## Calculated static permittivity, band gap, refractive index and minimum optical phonon frequency for crystals that contain potassium

Here we compare 6 crystals that contain potassium. We calculate their static permittivity, band gap, refractive index and minimum optical phonon frequency with PBEsol, using VASP.

| crystal | structure | static relative permittivity | band gap (eV) | long-wavelength refractive index | min. optical phonon at Γ (cm⁻¹) |
|---|---|---|---|---|---|
| K2SrTa2O7 | I4/mmm | 43.15 | 2.03 | 2.052 | 68 |
| K2SnAs2S6 | P-3 | 12.12 | 1.20 | 2.511 | 49 |
| KNbO2 | P6_3/mmc | 11.41 | 1.21 | 2.895 | 71 |
| K2BaS2 | P-3m1 | 10.23 | 2.68 | 1.974 | 82 |
| K2S3 | Cmc2_1 | 7.67 | 1.24 | 2.094 | 62 |
| KNaGeF6 | F-43m | 5.25 | 5.95 | 1.380 | 31 |

Where the band gap is larger, the refractive index tends to be lower. KNbO2 and K2SnAs2S6 break the tendency. The band gap is larger for KNbO2 (1.21 eV, against 1.20 eV), while the refractive index is higher for KNbO2 (2.895, against 2.511). We find the largest band gap for KNaGeF6, at 5.95 eV, and the smallest band gap for K2SnAs2S6, at 1.20 eV.